# Calculated minimum direct gap, ionisation energy and mean nearest-neighbour distance for films that contain zirconium

For 13 films that contain zirconium, I give the minimum direct gap, ionisation energy and mean nearest-neighbour distance below. These are calculated values, obtained with PBEsol as implemented in VASP.

```
crystal,crystal structure,film,minimum direct gap (eV),ionisation energy (eV),mean nearest-neighbour distance (Å)
Cs2ZrI6(111),Fm-3m,20.0 Å,1.781,5.55,3.1035
BaZrS3(001),Pnma,3.5 Å,0.645,4.72,2.5635
ZrHgS3(11-20),R-3c,6.6 Å,0.718,6.01,2.4277
Sr2ZrHfN4(010),C2/m,5.0 Å,0.178,2.67,2.2463
Zr3S2O4(001),–,"8 Å, S at the surface",1.638,6.68,2.1391
SrZrO3(100),Pnma,11.6 Å,3.590,5.92,2.1108
Zr2N2O(001),Pnma,12.6 Å,1.210,4.95,2.1006
CaSc2ZrO6(010),P2_1/c,7.7 Å,3.770,6.18,2.0192
ZrHfO4(010),P2_1/m,5.2 Å,3.082,5.41,2.0056
ZrO2(001),–,"8 Å, O at the surface",3.919,7.15,1.9973
Li2ZrF6(10-10),P-31m,4.3 Å,6.848,8.69,1.9392
ZrTiO4(100),I-4m2,7.8 Å,3.233,6.82,1.9068
ZrGeO4(010),P2_1/c,4.7 Å,2.881,7.53,1.8578
```

The mean nearest-neighbour distance is largest for Cs2ZrI6(111) and smallest for ZrGeO4(010), at 3.1035 Å and 1.8578 Å respectively. I see a tendency for a larger mean nearest-neighbour distance to go with a lower ionisation energy. It is not without exceptions.

I note an exception in ZrHgS3(11-20) and Zr2N2O(001). The mean nearest-neighbour distance is 2.4277 Å for ZrHgS3(11-20) and 2.1006 Å for Zr2N2O(001), and the ionisation energy is 6.01 eV and 4.95 eV, so the ionisation energy of ZrHgS3(11-20) is higher. The tendency also fails for Zr3S2O4(001) and ZrHfO4(010). I get 2.1391 Å and 2.0056 Å for the mean nearest-neighbour distance, so Zr3S2O4(001) has the larger mean nearest-neighbour distance, but I get 6.68 eV and 5.41 eV for the ionisation energy, so its ionisation energy is higher.